### How crystals of space group Cc differ in band gap and formation energy

None of the values below were measured. The band gap and formation energy of these 14 crystals of space group Cc were calculated with PBEsol in GPAW. Unlike the other columns, the mean atomic mass needs no calculation, since the formula alone fixes it.

```
crystal    band gap (eV)  formation energy (eV/atom)  mean atomic mass (u)
Ga4BiSb3            0.00                       -0.08                   107
PdPtSiGe            0.00                       -0.60                   101
Li2SnTe3            1.02                       -0.52                    86
AlTlAsP             0.42                       -0.17                    84
TaNbP2              0.00                       -1.07                    84
In2SeS2             0.00                       -0.55                    75
ZrSnSe2S2           0.00                       -0.88                    72
Cd4SnS6             1.06                       -0.52                    69
ScAgSeS             1.54                       -1.02                    66
Cd4GeS6             1.29                       -0.56                    65
Cd4SiS6             1.43                       -0.66                    61
LiSbSeS             0.00                       -0.69                    60
Al2TeSeS            2.45                       -0.77                    59
SnCO4               2.32                       -1.25                    32
```

By and large, the larger the band gap, the lower the mean atomic mass. Li2SnTe3 and LiSbSeS go against this tendency. Li2SnTe3 has the larger band gap (1.02 eV against 0.00 eV), yet its mean atomic mass is higher than that of LiSbSeS: 86 u compared with 60 u. The band gap declines steadily along Cd4SiS6 1.43 eV, Cd4GeS6 1.29 eV, Cd4SnS6 1.06 eV, where one element is swapped for the next one down its group.